### Results for defect formation energy, outward shift of the neighbours and maximum shift of a host atom of point defects in crystals that contain scandium

The table below lists the defect formation energy, outward shift of the neighbours and maximum shift of a host atom of 8 point defects in crystals that contain scandium. All values were calculated with PET-OMat-S using UPET 0.3.1.

\begin{tabular}{lrrrrr}
\hline
crystal & crystal structure & defect & defect formation energy (eV) & mean outward shift of neighbours (Å) & max. shift of a host atom (Å) \\
\hline
YSc2InN4 & Pmm2 & Sc-on-Y antisite, +2\% biaxial strain in the (001) plane, cell of 32 atoms & -0.299 & -0.066 & 0.08 \\
Sc6InN7 & R-3m & Sc vacancy (site 1 of 3), cell of 41 atoms & 8.980 & 0.164 & 0.17 \\
Sc2AlN3 & P-3m1 & Sc-on-Al antisite, cell of 24 atoms & -1.214 & 0.066 & 0.07 \\
Sc2BC2 & I4/mmm & B vacancy, −0.75\% biaxial strain in the (001) plane, cell of 24 atoms & 2.905 & 0.309 & 0.31 \\
Sc5InN6 & P2/m & N vacancy (site 1 of 4), cell of 23 atoms & 2.322 & 0.024 & 0.17 \\
KScTeS & R3m & K vacancy, cell of 27 atoms & 1.664 & 0.007 & 0.11 \\
ScTaFe3Pt3 & P-4m2 & Fe-on-Pt antisite (next to 4 Fe, 4 Pt and 4 Sc), −1\% biaxial strain in the (001) plane, cell of 32 atoms & 1.792 & -0.025 & 0.05 \\
LiScSn & half-Heusler & Sn vacancy, cell of 23 atoms & 3.283 & -0.282 & 0.28 \\
\hline
\end{tabular}

A tendency is seen for the defect formation energy to increase with the maximum shift of a host atom: crystals with a larger maximum shift of a host atom mostly show a higher defect formation energy. An exception is provided by the Sc-on-Y antisite in YSc2InN4 and the Fe-on-Pt antisite in ScTaFe3Pt3. The maximum shift of a host atom is larger for the Sc-on-Y antisite in YSc2InN4, at 0.08 Å compared with 0.05 Å, yet the defect formation energy of the Sc-on-Y antisite in YSc2InN4 is lower, at −0.299 eV compared with 1.792 eV. At one end of the range lies the Sc vacancy in Sc6InN7, with a defect formation energy of 8.980 eV, and at the other end lies the Sc-on-Al antisite in Sc2AlN3, with a defect formation energy of −1.214 eV.